## Crystals of space group R-3m: mean nearest-neighbour distance, formation energy and density

For 12 crystals of space group R-3m, the mean nearest-neighbour distance, formation energy and density were calculated with LDA using VASP 6.6.1. The results are given in the table.

```
crystal     mean nearest-neighbour distance (Å)  formation energy (eV/atom)  density (g/cm³)
Fe3Rh                                    2.4600                      0.1247             9.64
AuPt                                     2.7941                      0.0273            20.74
Au2ICl                                   2.7885                     −0.0028            10.46
ZnCu3                                    2.4999                     −0.0274             9.28
AlNiCu6                                  2.4135                     −0.0641             8.68
MgHfBi2                                  2.9536                     −0.1297             9.95
Cu2ICl                                   2.5976                     −0.2488             6.60
Bi2Se3                                   2.8866                     −0.3703             7.96
Ag2ICl                                   2.7832                     −0.4260             7.00
LiAlTe2                                  2.8155                     −0.6332             5.19
Y2CF                                     2.4391                     −1.7330             5.73
BaSrCuBrO2                               2.2553                     −2.3010             4.83
```

With some exceptions, the crystals with a higher density are also those with a higher formation energy. One deviation concerns Au2ICl and Fe3Rh: with 10.46 g/cm³ against 9.64 g/cm³, Au2ICl has the higher density, yet its formation energy, −0.0028 eV/atom, is lower than the 0.1247 eV/atom of Fe3Rh. Of the crystals in the table, Fe3Rh has the highest formation energy (0.1247 eV/atom) and BaSrCuBrO2 the lowest formation energy (−2.3010 eV/atom).